Densities of states near the Fermi level of crystals of space group P4/mmm

For 15 crystals of space group P4/mmm, the table gives densities of states near the Fermi level. The values come from WC calculations run in SIESTA. The structures used here had earlier been relaxed with PBEsol. The mean atomic mass is not a calculated result. It follows from the formula.

| crystal | DOS within 0.2 eV of the Fermi level (states/eV per atom) | mean atomic mass (u) |
|---|---|---|
| Ti2CuRu | 0.94 | 65.09 |
| TaNbAl6 | 0.13 | 54.47 |
| SrZrTi2O6 | 0.49 | 37.06 |
| KLaSn2Se6 | 0.29 | 88.93 |
| Sr2TiNbO6 | 0.19 | 41.20 |
| KLaTi2Se6 | 0.34 | 74.76 |
| MnFe3Co2 | 0.84 | 56.72 |
| HfTi2PbO6 | 0.29 | 57.74 |
| CuHgPb2O4 | 0.11 | 92.82 |
| Al4NiCuW2 | 0.81 | 74.73 |
| ZrTi2PbO6 | 0.32 | 49.02 |
| Hf2NiRu | 0.70 | 129.19 |
| V2FeRu | 1.18 | 64.70 |
| Ti4CN3 | 0.38 | 30.69 |
| TaNbRu6 | 1.13 | 110.03 |

Density of states near the Fermi level does not follow mean atomic mass in any clear way here. Similar mean atomic masses (74.76 u for KLaTi2Se6, 74.73 u for Al4NiCuW2) do not bring similar densities of states near the Fermi level here: 0.34 states/eV per atom against 0.81 states/eV per atom. Of all entries, V2FeRu has the highest density of states near the Fermi level (1.18 states/eV per atom) and CuHgPb2O4 the lowest (0.11 states/eV per atom).